Calculated data: effective electron mass and minimum direct gap of 11 crystals that contain titanium. Method: LDA. Program: SIESTA. The crystal structures come from an earlier relaxation with r2SCAN. Unlike the other columns, the mean atomic mass is derived from the formula.

```
crystal            structure  electron mass (mₑ)  mean atomic mass (u)  minimum direct gap (eV)
TiSiC2                P6_3mc                 0.4                    25                    0.958
BaTiO3      cubic perovskite                 0.5                    47                    1.836
ZrTiPb2O6               P4mm                 0.8                    65                    2.058
TiO2                    Pbca                 1.2                    27                    2.178
Ba3ZrTi2O9              Amm2                 0.6                    50                    2.219
Ba3ZrTi2O9              Pmm2                 0.7                    50                    2.474
Ti2Bi2O7               Fd-3m                 0.8                    57                    2.596
Ba3HfTi2O9              Amm2                 0.8                    55                    2.831
TiSnO4                  Pnc2                 1.2                    38                    2.845
TiSiO4                 P-3m1                 1.2                    23                    3.181
Mg2TiSiO6                 R3                 2.0                    22                    3.433
```

Minimum direct gap ranges from 0.958 eV for TiSiC2 to 3.433 eV for Mg2TiSiO6. The effective electron mass follows the minimum direct gap in most cases. A larger minimum direct gap tends to mean a larger effective electron mass. An example that breaks the trend is Ti2Bi2O7, whose minimum direct gap of 2.596 eV is larger than the 2.178 eV of TiO2, but whose effective electron mass of 0.8 mₑ is smaller than the 1.2 mₑ of TiO2. Ba3ZrTi2O9 (Amm2) against ZrTiPb2O6 is likewise an exception. Minimum direct gap: 2.219 eV for Ba3ZrTi2O9 (Amm2), 2.058 eV for ZrTiPb2O6. Effective electron mass: 0.6 mₑ for Ba3ZrTi2O9 (Amm2), 0.8 mₑ for ZrTiPb2O6. So Ba3ZrTi2O9 (Amm2) has the larger minimum direct gap but the smaller effective electron mass.